This table contains calculated values of the density and mean nearest-neighbour distance for 10 crystals of space group P6_3/mmc. The calculations were made with PET-OMat-S+D3(BJ) in UPET.

\begin{tabular}{lrr}
\hline
crystal & density (g/cm³) & mean nearest-neighbour distance (Å) \\
\hline
CuScO2 & 4.6 & 1.9026 \\
ScGaO3 & 4.8 & 1.9810 \\
AgBiO2 & 7.9 & 2.1408 \\
InBiO2 & 7.8 & 2.2961 \\
GaSe & 5.0 & 2.4648 \\
InS & 4.6 & 2.5345 \\
InSe & 5.4 & 2.6623 \\
CaS & 2.2 & 2.7435 \\
CsF & 3.8 & 2.9027 \\
Ba3BiN & 6.2 & 2.9255 \\
\hline
\end{tabular}

No clear relation between the density and the mean nearest-neighbour distance is seen in this table. Ba3BiN has the largest mean nearest-neighbour distance of the table, 2.9255 Å, and CuScO2 the smallest, 1.9026 Å.